Results for films that contain molybdenum, density of states near the Fermi level and work function

All 6 films that contain molybdenum in the table were run through GPAW 26.7.0 with MS2 to obtain their density of states near the Fermi level and work function. Structures were relaxed beforehand with PBEsol.

```
crystal,crystal structure,film,DOS within 0.2 eV of the Fermi level (states/eV per atom),work function (eV)
W2Mo3(001),–,"8 Å, W at the surface",1.297,4.27
TiMo(010),Cmmm,13.9 Å,1.109,4.75
Nb2Mo3(001),–,"8 Å, Nb at the surface",1.073,3.91
W5Mo2(110),C2/m,4.3 Å,1.011,4.58
Ag2Mo3(001),–,"8 Å, Ag at the surface",0.951,4.50
MoP(11-20),WC type,9.6 Å,0.841,4.58
```

For this set, work function shows no obvious dependence on density of states near the Fermi level. At the top of the range sits W2Mo3(001), with a density of states near the Fermi level of 1.297 states/eV per atom. MoP(11-20) is at the bottom with 0.841 states/eV per atom.